This table contains calculated lattice parameter a and net spin moment per atom for 14 crystals of space group Im-3m that contain germanium. Method: PBE. Code: VASP 6.6.1.

| crystal | a (Å) | net moment per atom (μB) |
|---|---|---|
| V4Co7Ge6 | 7.57 | 0.307 |
| Ti4Fe6CoGe6 | 7.69 | 0.297 |
| Ti4Co6IrGe6 | 7.73 | 0.000 |
| Hf4Fe6CoGe6 | 7.87 | 0.287 |
| Hf4Fe7Ge6 | 7.88 | 0.282 |
| Hf4Ni7Ge6 | 7.91 | 0.002 |
| Lu4Co7Ge6 | 8.01 | 0.000 |
| Lu4Co6RuGe6 | 8.04 | 0.000 |
| V4Ir7Ge6 | 8.05 | 0.454 |
| Sc4MnRu6Ge6 | 8.16 | 0.158 |
| La4Co12Ge | 8.24 | 0.722 |
| Ni3Si4Ge3 | 8.32 | 0.000 |
| Lu3Co6Ge2 | 8.71 | 0.337 |
| La4CrGa6Ge6 | 8.93 | 0.102 |

No trend linking net spin moment per atom to lattice parameter a is evident in the data.